# Calculated elastic constant C11, elastic constant C12, elastic constant C33 and shear modulus of crystals of space group R-3m

This table holds calculated elastic constant C11, elastic constant C12, elastic constant C33 and shear modulus of 13 crystals of space group R-3m. Method: PET-OMAD-S, program: UPET 0.3.1.

```
crystal	C11 (GPa)	C12 (GPa)	C33 (GPa)	shear modulus (GPa)
TaNbP2	259.8	131.2	222	55.16
Zr2AlRh4Pb	248.4	148.2	180	27.51
Ag4Au	184.1	100.1	194	39.05
RbLaCl4	82.9	47.0	37	18.55
Si2Ge3SnN8	497.8	124.1	517	174.77
Sr2CdHg4Sn	55.0	34.5	65	9.16
Sr2TlCdHg4	53.6	32.8	60	8.58
SrCa4S5	106.7	31.2	100	38.14
LaOF	274.3	8.5	153	81.04
NaPt2S3	92.8	33.4	36	16.66
Rh2W2C	462.1	189.1	528	125.41
LiBiTe2	59.9	19.9	39	17.27
Hf2SiC	267.7	87.6	250	77.45
```

Crystals with a higher shear modulus mostly have a higher elastic constant C11 as well. Compare Ag4Au and Zr2AlRh4Pb: the shear modulus is higher for Ag4Au (39.05 GPa, against 27.51 GPa), but the elastic constant C11 is lower (184.1 GPa, against 248.4 GPa). Elastic constant C11 ranges from 53.6 GPa for Sr2TlCdHg4 to 497.8 GPa for Si2Ge3SnN8. Among the 3 crystals that contain strontium, the mean elastic constant C11 is 71.8 GPa. Among the others it is 243.0 GPa.